Poisson's ratio, elastic constant C11 and elastic constant C33 of crystals that contain tellurium

For 10 crystals that contain tellurium, the Poisson's ratio, elastic constant C11 and elastic constant C33 were calculated with UPET at the PET-OMAD-S+D3(BJ) level and are given in the table.

\begin{tabular}{lrrr}
\hline
crystal & Poisson's ratio & C11 (GPa) & C33 (GPa) \\
\hline
GaBiTeO6 (P312) & 0.309 & 257.32 & 169.12 \\
Zn6TeSe3S2 (P3m1) & 0.318 & 106.72 & 126.25 \\
Zn5CdTe3Se3 (P3m1) & 0.334 & 84.08 & 112.15 \\
W4TeS7 (P3m1) & 0.230 & 241.81 & 99.77 \\
W2Mo2TeSe6S (P3m1) & 0.237 & 200.29 & 97.19 \\
ZnCdTe2 (P3m1) & 0.337 & 71.47 & 94.91 \\
Mg3Te2S (P3m1) & 0.375 & 62.93 & 68.99 \\
InCuTe2 (I-42d) & 0.353 & 68.05 & 68.22 \\
BiSb3Te2Se4 (R3m) & 0.312 & 77.05 & 63.02 \\
Mg3TeSe2 (P6\_3mc) & 0.382 & 61.96 & 62.45 \\
\hline
\end{tabular}

A higher elastic constant C11 usually goes together with a lower Poisson's ratio in this table. The trend is broken by GaBiTeO6 and W4TeS7. With 257.32 GPa, GaBiTeO6 has a higher elastic constant C11 than W4TeS7 with 241.81 GPa, but the Poisson's ratio of GaBiTeO6 (0.309) is higher than that of W4TeS7 (0.230). The mean Poisson's ratio is 0.290 for the 4 crystals that contain sulfur and 0.338 for all other crystals in the table.